For 14 point defects in crystals that contain germanium the table gives density of states near the Fermi level and distance to the site's neighbours. The numbers were calculated with PBE, run in GPAW.

```
crystal     crystal structure                                         defect  DOS within 0.4 eV of the Fermi level (states/eV per atom)  mean distance to neighbours (Å)
Ca2CdGe                  Fmmm                                       12.5% Hf                                                       0.46                            3.333
Al2GeI2                     –              Sb-doped, sheet, cell of 35 atoms                                                       0.23                            2.856
ZrTiSi2Ge2                 P2                                       16.7% Hf                                                       0.37                            2.852
MnNiGe               P6_3/mmc                                       8.33% Au                                                       0.68                            2.710
W4Si7Ge                  Amm2                     Zn-doped, cell of 24 atoms                                                       0.24                            2.668
Si3Ge4C                    Pm                                         25% Sb                                                       0.24                            2.635
Si2Ge3Sn5                  Cm                                       11.1% Al                                                       0.13                            2.602
PtGe2                    Pnnm  25% Ga, +1% biaxial strain in the (100) plane                                                       0.45                            2.593
GeSn                     P3m1                     Si-doped, cell of 24 atoms                                                       0.15                            2.544
Ge                       Ia-3                     Si-doped, cell of 32 atoms                                                       0.21                            2.462
GePb3C2                  P3m1                                        12.5% B                                                       0.22                            2.371
Si5Ge3SnC3               P3m1                      P-doped, cell of 36 atoms                                                       0.16                            2.280
Si5GeSnC5                P3m1                                          20% B                                                       0.17                            2.130
Si2GeC                 Pmn2_1                                        12.5% B                                                       0.09                            2.015
```

On the whole, the crystals with a larger distance to the site's neighbours are also the ones with a higher density of states near the Fermi level. Take Sb-doped Al2GeI2 and PtGe2 with 25% Ga: the distance to the site's neighbours is larger for Sb-doped Al2GeI2 (2.856 Å against 2.593 Å), but the density of states near the Fermi level is lower (0.23 states/eV per atom against 0.45 states/eV per atom).